This covers 10 crystals that contain germanium. The mean nearest-neighbour distance, formation energy and maximum zone-centre phonon frequency without LO shift in the table were all obtained from SevenNet-l3i5 calculations in SevenNet.

| crystal | mean nearest-neighbour distance (Å) | formation energy (eV/atom) | max. phonon at Γ, no LO shift (cm⁻¹) |
|---|---|---|---|
| TiNiGe (half-Heusler) | 2.436 | -0.711 | 284.73 |
| WSiGe (I4mm) | 2.662 | -0.147 | 411.11 |
| Pd2Pt2Si3Ge (Pm) | 2.471 | -0.583 | 350.42 |
| Mg3Si2GeP6 (C2) | 2.339 | -0.343 | 436.98 |
| Pt8Si5Ge3 (Pm) | 2.461 | -0.616 | 364.14 |
| Si3Ge (R3m) | 2.383 | 0.012 | 438.62 |
| BaSrGe2S6 (P-6m2) | 2.610 | -0.909 | 323.38 |
| ZnGeN2 (P3m1) | 1.895 | -0.042 | 726.00 |
| GeSn2C5 (P3m1) | 1.798 | 1.197 | 1179.99 |
| CoNiSiGe (P2_1/m) | 2.301 | -0.394 | 368.21 |

Going up in formation energy, the maximum zone-centre phonon frequency without LO shift mostly goes up as well: a higher formation energy tends to come with a higher maximum zone-centre phonon frequency without LO shift. It doesn't hold for TiNiGe and BaSrGe2S6. With -0.711 eV/atom against -0.909 eV/atom, TiNiGe has the higher formation energy of the two, yet its maximum zone-centre phonon frequency without LO shift (284.73 cm⁻¹) is lower than that of BaSrGe2S6 (323.38 cm⁻¹). The highest formation energy here belongs to GeSn2C5, at 1.197 eV/atom. The lowest formation energy belongs to BaSrGe2S6, at -0.909 eV/atom.